Crystals with the hcp structure: lattice parameter c and longitudinal speed of sound

Below are 6 crystals with the hcp structure. Their lattice parameter c and longitudinal speed of sound come from calculations with CHGNet 0.3.0 in the chgnet package.

| crystal | c (Å) | longitudinal speed of sound (km/s) |
|---|---|---|
| Co | 4.04 | 4.031 |
| Ru | 4.30 | 5.451 |
| Zr | 5.25 | 4.054 |
| Ni | 4.05 | 6.027 |
| Ti | 4.69 | 4.540 |
| Al | 4.80 | 5.151 |

The longitudinal speed of sound is highest for Ni, at 6.027 km/s. It is lowest for Co, at 4.031 km/s. There is no clear trend between lattice parameter c and longitudinal speed of sound in this set of crystals. The lattice parameter c of Co (4.04 Å) is close to that of Ni (4.05 Å). The longitudinal speed of sound is not close, though. It is 4.031 km/s for Co and 6.027 km/s for Ni.